# Crystals of space group Fm-3m: refractive index at 589 nm and band gap

This data set holds 7 crystals of space group Fm-3m with their refractive index at 589 nm and band gap, all calculated with PBEsol using GPAW.

```
crystal    refractive index at 589 nm  band gap (eV)
TiSnH6                           1.70            0.0
CoNi7                            2.39            0.0
LaTaSn2O6                        3.24            1.2
ScTaSn2O6                        3.14            1.8
TiSnF6                           1.78            2.5
TiSnCl6                          2.95            1.5
TiSnBr6                          4.20            1.3
```

Knowing the refractive index at 589 nm of a crystal here gave no clear indication of its band gap. The refractive index at 589 nm was highest for TiSnBr6 and lowest for TiSnH6, with values of 4.20 and 1.70.